# Calculated density of states near the Fermi level, minimum optical phonon frequency, density and maximum zone-centre phonon frequency without LO shift for crystals of space group P6_3/mmc that contain phosphorus

This table covers 9 crystals of space group P6_3/mmc that contain phosphorus. For each crystal it gives density of states near the Fermi level, minimum optical phonon frequency, density and maximum zone-centre phonon frequency without LO shift. The values come from PBEsol calculations run in VASP.

```
crystal  DOS within 0.2 eV of the Fermi level (states/eV per atom)  min. optical phonon at Γ (cm⁻¹)  density (g/cm³)  max. phonon at Γ, no LO shift (cm⁻¹)
TiP                                                            0.4                            152.6            4.280                                   428
ReP2                                                           0.4                            103.8            8.916                                   423
SrCuP                                                          0.1                             93.2            5.005                                   273
HfP                                                            0.2                             85.2            9.938                                   393
Li2CuP                                                         0.1                             69.1            3.425                                   453
BaAuP                                                          0.2                             56.6            8.165                                   214
Li2AgP                                                         0.1                             33.3            4.200                                   446
Cu3P                                                           0.1                            -37.4            7.503                                   348
AlP                                                            0.2                           -245.5            2.478                                   459
```

Of all crystals in the table, AlP has the highest maximum zone-centre phonon frequency without LO shift, with 459 cm⁻¹. BaAuP has the lowest, with 214 cm⁻¹. In this table, a higher density tends to go with a lower maximum zone-centre phonon frequency without LO shift. The tendency has exceptions. Compare ReP2 with SrCuP. The density is 8.916 g/cm³ for ReP2 and 5.005 g/cm³ for SrCuP, so it is higher for ReP2. The maximum zone-centre phonon frequency without LO shift is 423 cm⁻¹ for ReP2 and 273 cm⁻¹ for SrCuP, which is higher for ReP2. Negative entries in the phonon table denote imaginary frequencies. An imaginary frequency means the structure is not stable in this form.